We calculated the Debye temperature, elastic constant C12 and elastic constant C11 of 8 crystals that contain carbon. The method was RPBE, and the program was SIESTA.

| crystal | structure | elastic Debye temperature (K) | C12 (GPa) | C11 (GPa) |
|---|---|---|---|---|
| TiC | zinc blende | 470.40 | 147 | 191.01 |
| HfNbC2 | P4/mmm | 622.86 | 158 | 506.61 |
| ZrC | zinc blende | 364.75 | 134 | 179.00 |
| WC | zinc blende | 218.71 | 234 | 323.66 |
| TaNbC2 | P4/mmm | 622.09 | 219 | 551.58 |
| SnC | zinc blende | 453.69 | 73 | 180.45 |
| SiC | zinc blende | 1159.86 | 122 | 387.62 |
| Sc3GaC | Pm-3m | 569.71 | 35 | 212.06 |

The Debye temperature of SiC is the highest in this set, at 1159.86 K. At the other end, WC has a Debye temperature of 218.71 K. There is a tendency for elastic constant C11 and Debye temperature to move in the same direction. Crystals with a higher elastic constant C11 mostly show a higher Debye temperature. Compare WC with TiC. The elastic constant C11 is 323.66 GPa for WC and 191.01 GPa for TiC. The Debye temperature, however, is 218.71 K for WC and 470.40 K for TiC, so that of WC is lower. TaNbC2 and SiC likewise depart from the tendency. Of the two, TaNbC2 has the higher elastic constant C11 (551.58 GPa against 387.62 GPa). Its Debye temperature (622.09 K) is still lower than that of SiC (1159.86 K).